Calculated minimum direct gap, Young's modulus and bulk modulus of crystals that contain antimony

The following table contains calculated values of minimum direct gap, Young's modulus and bulk modulus for 14 crystals that contain antimony. The calculations were carried out in VASP 6.6.1 with PBEsol.

```
crystal     structure  minimum direct gap (eV)  Young's modulus (GPa)  bulk modulus (GPa)
NaCdSb         P4/nmm                    0.147                   33.1                30.7
Ga3SbAsP           Cm                    0.345                  102.2                66.8
AlIn2SbP2       I-4m2                    0.386                   74.1                62.4
Al6Sb3As2P         Cm                    0.400                   85.5                62.4
Al2GaSbAs2      I-4m2                    0.883                   89.9                63.6
Al5SbAs4        I-4m2                    1.112                   93.0                67.8
Rb2Mg2SbP        P4mm                    1.117                   40.1                24.1
NaMgSb         P4/nmm                    1.122                   41.0                28.7
LiMgSb         P6_3mc                    1.323                   43.1                33.9
IrSbS           P2_13                    1.516                  238.7               161.9
SrMg2Sb2        P-3m1                    1.518                   66.3                40.8
Al6SbAs3P2       P31m                    1.654                   96.6                73.3
Ta2NbSbO10         Pm                    2.223                   52.7                25.3
CsSbF6            R-3                    5.153                   16.4                11.4
```

A higher bulk modulus mostly goes with a higher Young's modulus in this table, but not in every case. The trend does not hold everywhere. Compared with Ta2NbSbO10, NaCdSb has a higher bulk modulus (30.7 GPa against 25.3 GPa), but its Young's modulus is lower (33.1 GPa against 52.7 GPa).